**Crystals of space group I-4 compared by effective hole mass and minimum direct gap**

For 13 crystals of space group I-4, the table gives effective hole mass and minimum direct gap. Everything in it was computed with r2SCAN in GPAW 26.7.0. The mean atomic mass isn't a calculated result. It follows directly from the formula. Keep in mind that calculations like these don't tell you whether all of these crystals can actually be made. Some of them exist only on paper.

```
crystal    hole mass (mₑ)  mean atomic mass (u)  minimum direct gap (eV)
ScPS4                 1.6                 34.03                      2.0
Zr2SiGeO8             1.6                 34.26                      4.8
Si9Sn                 0.2                 37.15                      1.4
Li2ZnSnS4             0.6                 40.78                      2.7
ZnAlGaS4              0.6                 41.48                      3.5
KLaZrHfO6             1.3                 54.37                      4.4
WPb2TeO8              1.5                 71.15                      3.0
In2CdSe4              0.3                 93.99                      1.4
ScAlCdTe4             1.1                 99.25                      1.9
In2HgSe4              0.3                106.59                      1.1
Cd5Te4Se              0.2                115.14                      1.1
ZrGe5Pb4              0.5                128.32                      0.4
Cd4HgTe5              0.2                128.82                      0.8
```

The 3 crystals that contain oxygen have a mean effective hole mass of 1.5 mₑ. The rest come to 0.6 mₑ. There is a general tendency for the minimum direct gap to be larger where the effective hole mass is larger, with some exceptions. ZrGe5Pb4 and Si9Sn go against it. The effective hole mass of ZrGe5Pb4 is larger than that of Si9Sn (0.5 mₑ and 0.2 mₑ), but the minimum direct gap of ZrGe5Pb4 is smaller: 0.4 eV compared with 1.4 eV. A further case is ScPS4 versus ZnAlGaS4: with 1.6 mₑ against 0.6 mₑ, ScPS4 has a larger effective hole mass, but with 2.0 eV against 3.5 eV, its minimum direct gap is smaller.